The band gaps of crystals that contain oxygen

For 19 crystals that contain oxygen, the band gaps were calculated with r2SCAN, using GPAW. The results are collected in the table that follows. Mean atomic masses follow from the chemical formulas and are therefore not computed quantities.

| crystal | structure | mean atomic mass (u) | band gap (eV) |
|---|---|---|---|
| Al2SiO5 | P-1 | 20 | 6.723 |
| NaPO3 | R-3c | 20 | 4.281 |
| TiSiO4 | P2 | 23 | 4.501 |
| Mg3Zn2CdO6 | Cm | 34 | 2.054 |
| Ti2SnO6 | C2 | 34 | 4.213 |
| Sr2ScNbO6 | I4/m | 41 | 3.522 |
| CdTiO3 | Pnma | 42 | 2.608 |
| Sr2NbFeO6 | P4/mmm | 42 | 0.000 |
| SiSn3O8 | P2/m | 43 | 2.253 |
| BaCaNb2O6 | Amm2 | 46 | 0.000 |
| In2CuSnO6 | P-6m2 | 51 | 0.000 |
| Sr3Zr2HfO9 | P4/mmm | 51 | 3.991 |
| KZr2BiO6 | P4/mmm | 53 | 2.516 |
| CdCu2SnO4 | P-3m1 | 53 | 0.000 |
| AuBO2 | P3m1 | 60 | 0.000 |
| Ba4PdO6 | R-3c | 68 | 1.639 |
| Hf2TaIrO8 | Cmm2 | 72 | 1.136 |
| Ba2CuAg3O4 | C2/m | 73 | 1.985 |
| TiTaPb2O6 | Fm-3m | 74 | 0.000 |

A mean band gap of 4.492 eV is found for the 3 entries that contain silicon, compared with 1.747 eV for the rest. A higher mean atomic mass usually goes along with a smaller band gap, although the pattern is not strict. The trend fails for KZr2BiO6 against Sr2NbFeO6: KZr2BiO6 leads in mean atomic mass (53 u against 42 u), but its band gap is larger (2.516 eV against 0.000 eV). The comparison of Ba2CuAg3O4 with BaCaNb2O6 yields a further exception. Here Ba2CuAg3O4 shows the higher mean atomic mass, 73 u against 46 u for BaCaNb2O6, and still its band gap is larger, namely 1.985 eV rather than 0.000 eV.